In the following table you will find 6 crystals of space group P-4m2 that contain chlorine together with their mean nearest-neighbour distance and band gap. All of these numbers were calculated with PBE+D3(BJ) in GPAW 26.7.0.

\begin{tabular}{lrr}
\hline
crystal & mean nearest-neighbour distance (Å) & band gap (eV) \\
\hline
LiAlCl4 & 2.3273 & 1.8 \\
MgHgCl4 & 2.4506 & 2.4 \\
CuHgCl4 & 2.3956 & 0.0 \\
ZnCuCl4 & 2.2672 & 0.0 \\
CdHgCl4 & 2.5353 & 2.0 \\
BeCuCl4 & 2.1477 & 0.0 \\
\hline
\end{tabular}

If I take the 3 crystals that contain copper, their band gaps average 0.0 eV. For the rest of the table the average is 2.1 eV. As a tendency, the band gap and the mean nearest-neighbour distance rise together in this table. Compare LiAlCl4 with CuHgCl4. Although LiAlCl4 has the larger band gap, 1.8 eV against 0.0 eV, its mean nearest-neighbour distance of 2.3273 Å is smaller than that of CuHgCl4, 2.3956 Å.